**Table of shear modulus, band gap and elastic constant C33 for crystals that contain oxygen**

The shear modulus, band gap and elastic constant C33 given here for 14 crystals that contain oxygen are results of PBEsol calculations run in the unnamed plane-wave code.

| crystal | shear modulus (GPa) | band gap (eV) | C33 (GPa) |
|---|---|---|---|
| RuO2 (rutile) | 98 | 0.000 | 579.01 |
| ZrHfGe2O8 (I-4m2) | 87 | 4.226 | 446.69 |
| Ti2CO (R-3m) | 147 | 0.000 | 413.12 |
| Li2WPbO6 (P4/m) | 59 | 0.205 | 397.18 |
| Sr2HfTaO6 (P4/mmm) | 86 | 0.000 | 385.12 |
| SrCaTi2O6 (P4/mmm) | 113 | 1.869 | 358.14 |
| ZrHfGe2O8 (I-4) | 94 | 4.032 | 330.47 |
| Ba3Ti2SnO9 (P-3m1) | 108 | 2.571 | 319.54 |
| AlGaIn2Cd2O8 (R3m) | 38 | 0.847 | 272.75 |
| MgZnHgO3 (P3m1) | 26 | 0.000 | 225.21 |
| Ba3ZrPb2O9 (P-3m1) | 76 | 1.067 | 223.82 |
| MgFeO2 (P4/mmm) | 58 | 0.000 | 217.40 |
| Sr3V2O8 (R-3m) | 36 | 3.664 | 214.47 |
| YInO3 (R32) | 60 | 2.620 | 193.52 |

Sorting by the elastic constant C33 gives no clear order in the band gap. A similar elastic constant C33 does not imply a similar band gap: MgFeO2 and Sr3V2O8 have elastic constants C33 of 217.40 GPa and 214.47 GPa but band gaps of 0.000 eV and 3.664 eV. Crystals that contain zirconium, 3 in number, have a mean band gap of 3.108 eV, while the rest average 1.071 eV.

Measured band gaps are usually larger than those calculated with PBEsol.